We look at the mean nearest-neighbour distance and density of 12 crystals that contain indium. The numbers are calculated, not measured. The method is PBE, and the program is the unnamed code. Mean atomic mass needs no calculation of the crystal. The formula fixes it.

| crystal | structure | mean nearest-neighbour distance (Å) | mean atomic mass (u) | density (g/cm³) |
|---|---|---|---|---|
| AlGa3In2N6 | C2/m | 2.12 | 46 | 7.12 |
| GaInAsN | Cm | 2.19 | 68 | 5.84 |
| InN | WC type | 2.39 | 64 | 7.89 |
| Sc6In2CN | Fm-3m | 2.44 | 53 | 4.75 |
| Al3Ga4InAs8 | P3m1 | 2.49 | 67 | 4.59 |
| AlGaInAs3 | P3m1 | 2.51 | 73 | 4.73 |
| AlIn2Sb2As | P3m1 | 2.72 | 96 | 4.98 |
| La2Ga5In5Pt | I-4m2 | 2.81 | 107 | 7.30 |
| AgInTe2 | I-42d | 2.82 | 119 | 5.66 |
| Ta6In5 | P6_3/mmc | 2.85 | 151 | 12.46 |
| GaIn4Bi5 | I-4m2 | 2.92 | 157 | 6.72 |
| InBr | Cmcm | 3.04 | 97 | 4.73 |

There is no clear tendency linking the density to the mean atomic mass here. Among the crystals that contain arsenic, 4 in all, the mean density is 5.04 g/cm³. Among the remaining ones it is 7.08 g/cm³.